## Volume per atom and density of crystals of space group I4/mmm that contain carbon

Calculations with PBE in the unnamed code supply the volume per atom and density of 11 crystals of space group I4/mmm that contain carbon, which the following table sets side by side. Unlike the other columns, the mean atomic mass needs no calculation beyond the formula itself.

| crystal | mean atomic mass (u) | volume per atom (Å³) | density (g/cm³) |
|---|---|---|---|
| B2C | 11.2 | 6.5 | 2.85 |
| Al2C | 22.0 | 11.8 | 3.10 |
| TiC2 | 24.0 | 9.6 | 4.13 |
| Si4C | 24.9 | 12.4 | 3.32 |
| ZrTi3C4 | 35.4 | 11.0 | 5.36 |
| ZrTi2C3 | 37.2 | 11.2 | 5.49 |
| Zr2Ti3C5 | 38.6 | 11.4 | 5.61 |
| SnC2 | 47.6 | 18.2 | 4.34 |
| Ga2C | 50.5 | 13.7 | 6.14 |
| ZrHf2C3 | 80.7 | 12.7 | 10.52 |
| Sn2C | 83.1 | 20.0 | 6.91 |

The largest volume per atom belongs to Sn2C (20.0 Å³) and the smallest to B2C (6.5 Å³). Crystals with a higher mean atomic mass mostly have a larger volume per atom as well.

With a mean atomic mass of 35.4 u, ZrTi3C4 outranks Al2C at 22.0 u. Its volume per atom, however, comes out smaller: 11.0 Å³ for ZrTi3C4 against 11.8 Å³ for Al2C. Swapping one element for its heavier neighbour in the same group raises the volume per atom each time: B2C 6.5 Å³, Al2C 11.8 Å³, Ga2C 13.7 Å³.

PBE usually gives volumes slightly larger than measured ones, and so densities that are slightly too low.